# Point defects in crystals that contain iridium: distance to the site's neighbours, density of states near the Fermi level and change in volume per atom

The table below lists 10 point defects in crystals that contain iridium. For each crystal it gives the distance to the site's neighbours, density of states near the Fermi level and change in volume per atom. All values were calculated with PBEsol in the unnamed plane-wave code.

```
crystal     crystal structure                                           defect  mean distance to neighbours (Å)  DOS within 0.4 eV of the Fermi level (states/eV per atom)  change in volume (%)
Ir5Sn7                   I4mm                       Al-doped, cell of 36 atoms                           2.9224                                                      0.397                -0.870
Co2NiIrSi4                 Pm                       Fe-doped, cell of 32 atoms                           2.2791                                                      0.416                -0.514
VIr3               Cu3Au type                       Ru-doped, cell of 32 atoms                           2.6720                                                      0.658                -0.125
V3Ir                    Pm-3n                       Ru-doped, cell of 32 atoms                           2.6367                                                      0.806                -0.101
LaGa2PtIr                Cmme                       Zn-doped, cell of 30 atoms                           2.5120                                                      0.502                 0.040
Nb3Ir                   Pm-3n                       Pt-doped, cell of 32 atoms                           2.8762                                                      0.793                 0.155
HfTiIr2Si4                 Pm  6.25% Zn, +2% biaxial strain in the (001) plane                           2.6376                                                      0.521                 0.222
Al4CoCu2Ir               Cmm2                       Pd-doped, cell of 32 atoms                           2.6697                                                      0.114                 0.793
IrO2                   rutile                                          6.25% C                           1.9163                                                      0.450                 0.862
Ba2IrO4                I4/mmm                       In-doped, cell of 35 atoms                           2.1346                                                      0.406                 2.106
```

The density of states near the Fermi level is highest for Ru-doped V3Ir. Its value is 0.806 states/eV per atom. The density of states near the Fermi level is lowest for Pd-doped Al4CoCu2Ir. Its value is 0.114 states/eV per atom. We looked for a connection between the density of states near the Fermi level and the change in volume per atom. In this table, none is clearly visible.